For 13 crystals of space group P-3m1 that contain aluminium, we calculated the formation energy and mean nearest-neighbour distance with PBEsol in the unnamed plane-wave code, and the results are gathered in the table below. The mean atomic mass is not a calculated result. It follows directly from the chemical formula.

| crystal | formation energy (eV/atom) | mean atomic mass (u) | mean nearest-neighbour distance (Å) |
|---|---|---|---|
| TaAl5 | -0.015 | 52.64 | 2.82 |
| NbAl | -0.014 | 59.94 | 2.82 |
| Li13Al5 | -0.112 | 12.51 | 2.70 |
| LaAl2Ga2 | -0.331 | 66.46 | 2.67 |
| LaAl2Ge2 | -0.496 | 67.63 | 2.66 |
| LaAlSi2 | -0.547 | 55.52 | 2.62 |
| Al4W5 | 0.162 | 114.13 | 2.61 |
| Al3Ni2Ru | -0.657 | 49.90 | 2.50 |
| Al3Ru2 | -0.416 | 56.62 | 2.49 |
| TiNbAlC | -0.682 | 44.94 | 2.31 |
| Ti3Al2Mo3C4 | -0.587 | 44.45 | 2.21 |
| Ti3V3Al2C4 | -0.732 | 33.20 | 2.15 |
| LaLuAl2O6 | -3.182 | 46.38 | 1.94 |

There is a general tendency for the formation energy to be higher in crystals whose mean nearest-neighbour distance is larger. Not every pair follows this. Although Li13Al5 has a larger mean nearest-neighbour distance than Al4W5 (2.70 Å against 2.61 Å), its formation energy is lower (-0.112 eV/atom against 0.162 eV/atom). The 4 crystals that contain lanthanum have a mean formation energy of -1.139 eV/atom, while the others have a mean of -0.339 eV/atom.